Calculations with PBE in Quantum ESPRESSO were carried out for 7 films with (001) faces, and the resulting mean nearest-neighbour distance, density of states near the Fermi level and work function are tabulated below.

\begin{tabular}{lrrrrr}
\hline
crystal & crystal structure & film & mean nearest-neighbour distance (Å) & DOS within 0.2 eV of the Fermi level (states/eV per atom) & work function (eV) \\
\hline
Pd(001) & fcc & 9.8 Å & 2.7739 & 2.192 & 5.087 \\
Ru(001) & fcc & 21.0 Å & 2.6426 & 1.299 & 4.857 \\
Hf2PtSi3(001) & – & 8 Å, Pt at the surface & 2.5167 & 0.712 & 4.816 \\
In(001) & I4/mmm & 11.6 Å & 3.3916 & 0.586 & 3.939 \\
HfTi4N5(001) & I4/m & 6.5 Å & 2.0709 & 0.460 & 2.759 \\
LaTe(001) & rock salt & 9.7 Å & 3.1521 & 0.593 & 2.694 \\
LaSe(001) & – & 9 Å, La at the surface & 2.9669 & 0.495 & 2.355 \\
\hline
\end{tabular}

Where the work function is larger, the density of states near the Fermi level is usually higher too. An exception is In(001): its work function is larger than that of LaTe(001) (3.939 eV against 2.694 eV), yet its density of states near the Fermi level is lower (0.586 states/eV per atom against 0.593 states/eV per atom). A density of states near the Fermi level of 2.192 states/eV per atom is calculated for Pd(001), the highest value in the table. The lowest, 0.460 states/eV per atom, belongs to HfTi4N5(001).